# Calculated maximum shift of a host atom and outward shift of the neighbours of point defects in crystals that contain tellurium

For 11 point defects in crystals that contain tellurium, the maximum shift of a host atom and outward shift of the neighbours listed here come from calculations with PET-MAD-S 1.6+D3(BJ), carried out in UPET 0.3.1.

| crystal | crystal structure | defect | max. shift of a host atom (Å) | mean outward shift of neighbours (Å) |
|---|---|---|---|---|
| CuAgHgGeTe4 | I-4 | Te-on-Ge antisite, cell of 32 atoms | 0.29 | 0.280 |
| B2Te5 | I4/m | B vacancy, cell of 27 atoms | 0.15 | 0.141 |
| ZnCd2HgTe4 | P3m1 | Hg-on-Zn antisite, cell of 32 atoms | 0.16 | 0.136 |
| BiSbTe3 | R3m | Te vacancy (next to 3 Sb), cell of 34 atoms | 0.15 | 0.133 |
| CsRbTeSe4 | Cm | Te-on-Se antisite (site 2 of 2), cell of 28 atoms | 0.13 | 0.099 |
| WMoTe2SeS | Cm | Se-on-S antisite (site 1 of 2), cell of 24 atoms | 0.06 | 0.051 |
| GaInTeSe | P3m1 | Se-on-Te antisite (next to 3 Ga), cell of 32 atoms | 0.06 | -0.062 |
| BiSb3Te5Se | R3m | Se-on-Te antisite (site 4 of 5), cell of 30 atoms | 0.06 | -0.064 |
| MoTeS | P3m1 | S-on-Te antisite (site 4 of 4), cell of 36 atoms | 0.09 | -0.093 |
| ZnTe | Imm2 | Te vacancy, −3% biaxial strain in the (110) plane, cell of 31 atoms | 0.88 | -0.173 |
| Hg2TeSe | R3m | Se vacancy, cell of 27 atoms | 2.40 | -0.175 |

With an outward shift of the neighbours of -0.173 Å for the Te vacancy in ZnTe and -0.175 Å for the Se vacancy in Hg2TeSe, the two crystals are nearly matched, but their maximum shift of a host atom is not, at 0.88 Å and 2.40 Å. In this set of crystals, the maximum shift of a host atom does not appear to depend in any clear way on the outward shift of the neighbours.